### Computed values of ionisation energy, band gap and electron affinity for films with (11-20) faces that contain arsenic

Listed below are the ionisation energy, band gap and electron affinity of 12 films with (11-20) faces that contain arsenic. None of the values is taken from experiment: each was calculated with HSE06@PBE, with GPAW 26.7.0 used for the runs. The crystal structures had been relaxed with r2SCAN before these calculations were made.

\begin{tabular}{lrrrrr}
\hline
crystal & crystal structure & film & ionisation energy (eV) & band gap (eV) & electron affinity (eV) \\
\hline
Al2GaAs3(11-20) & P3m1 & 6.0 Å & 5.682 & 1.0 & 4.69 \\
Al2AsP(11-20) & R3m & 5.9 Å & 5.867 & 1.1 & 4.81 \\
AlInAs2(11-20) & R3m & 6.3 Å & 5.530 & 1.1 & 4.47 \\
AlGaBAs3(11-20) & P3m1 & 9.6 Å & 5.315 & 1.2 & 4.11 \\
AlGa2As3(11-20) & P3m1 & 10.0 Å & 5.462 & 1.4 & 4.04 \\
Ga2AsP(11-20) & R3m & 9.8 Å & 5.484 & 1.5 & 3.99 \\
GaAlAs2(11-20) & R3m & 8.0 Å & 5.523 & 1.7 & 3.78 \\
Al2InAs3(11-20) & P3m1 & 8.2 Å & 5.610 & 1.9 & 3.75 \\
In2AsP(11-20) & R3m & 4.2 Å & 5.614 & 2.3 & 3.31 \\
In3AsP2(11-20) & P3m1 & 4.2 Å & 5.670 & 2.3 & 3.33 \\
Al2GaAs2P(11-20) & P3m1 & 4.0 Å & 6.073 & 2.7 & 3.38 \\
RbAsF6(11-20) & R-3 & 11.4 Å & 11.237 & 8.1 & 3.16 \\
\hline
\end{tabular}

The largest band gap in the table is found for RbAsF6(11-20), at 8.1 eV, and the smallest band gap for Al2GaAs3(11-20), at 1.0 eV. Crystals with a larger band gap are generally found to have a smaller electron affinity, although the trend is not followed in every case. If Al2GaAs2P(11-20) is compared with In2AsP(11-20), the tendency is seen to be reversed. The band gap of Al2GaAs2P(11-20) (2.7 eV) is larger than that of In2AsP(11-20) (2.3 eV), whereas its electron affinity (3.38 eV) is larger than that of In2AsP(11-20) (3.31 eV). The table may be divided into the 8 crystals that contain aluminium and the others. The mean band gap is 1.5 eV in the first group and 3.5 eV in the second.